# Table of distance to the site's neighbours, change in volume per atom and substitution energy for nitrogen-doped crystals

Calculations with MACE-MPA-0 in MACE give the distance to the site's neighbours, change in volume per atom and substitution energy of 9 nitrogen-doped crystals. The table collects the results.

```
crystal   crystal structure                     defect  mean distance to neighbours (Å)  change in volume (%)  substitution energy (eV)
SiO2                     P1  N-doped, cell of 24 atoms                             1.65                   0.1                       5.1
CsOs2O6               Fd-3m  N-doped, cell of 36 atoms                             1.78                   0.2                       2.1
Al2O3                  R-3c  N-doped, cell of 40 atoms                             1.90                   0.8                       5.0
WSiC2                  P3m1  N-doped, cell of 36 atoms                             1.92                  −1.2                      −1.6
KLaTi2O6               Pmm2  N-doped, cell of 40 atoms                             2.01                   0.1                       4.7
Si2GeC               P6_3mc  N-doped, cell of 32 atoms                             2.05                   1.5                      −0.5
Ge7C                  P-43m  N-doped, cell of 32 atoms                             2.12                   0.7                      −0.5
ScS               rock salt  N-doped, cell of 32 atoms                             2.30                  −1.8                       0.3
YTaO4                  P2_1  N-doped, cell of 24 atoms                             2.37                   1.1                       4.3
```

At the top of the range lies N-doped Si2GeC, with a change in volume per atom of 1.5 %. At the bottom lies N-doped ScS, with −1.8 %. Here the change in volume per atom does not follow the distance to the site's neighbours in any clear way. In distance to the site's neighbours, N-doped Al2O3 and N-doped WSiC2 are nearly alike, at 1.90 Å and 1.92 Å. In change in volume per atom they differ clearly, at 0.8 % and −1.2 %.